### Computed volume per atom and density of crystals that contain copper

For 12 crystals that contain copper we computed the volume per atom and density at the PBE level in the unnamed code. The results are given in the following table. The mean atomic mass needs no calculation of this kind, since the formula fixes it.

| crystal | structure | mean atomic mass (u) | volume per atom (Å³) | density (g/cm³) |
|---|---|---|---|---|
| Mn3Cu | Cu3Au type | 57.09 | 11.0 | 8.656 |
| Cu3O | P4/mmm | 51.66 | 11.1 | 7.707 |
| NiCu3 | P-6m2 | 62.33 | 11.6 | 8.896 |
| Ni2Cu | cubic Laves | 60.31 | 11.8 | 8.523 |
| Cu5Mo | P4/nmm | 68.95 | 12.6 | 9.058 |
| AlCu6 | P4/mmm | 58.32 | 13.3 | 7.264 |
| SrCuB5 | P3m1 | 29.32 | 14.6 | 3.337 |
| Al2Cu | Cmcm | 39.17 | 14.8 | 4.406 |
| Al2Cu | P-3m1 | 39.17 | 14.8 | 4.392 |
| Cu3O2 | P-6m2 | 44.53 | 16.5 | 4.481 |
| CuI | R-3m | 95.22 | 23.6 | 6.706 |
| TlCuI3 | cubic perovskite | 129.73 | 34.1 | 6.313 |

The density is highest for Cu5Mo (9.058 g/cm³) and lowest for SrCuB5 (3.337 g/cm³). On the whole, the volume per atom goes down as the density goes up: where the density is higher, the volume per atom is mostly smaller. One exception is CuI compared with SrCuB5: CuI has the higher density of the two (6.706 g/cm³ against 3.337 g/cm³), yet its volume per atom is larger (23.6 Å³ against 14.6 Å³). Although each atom in CuI takes up more room than in SrCuB5, CuI is denser, because its mean atomic mass is higher: 95.22 u compared with 29.32 u.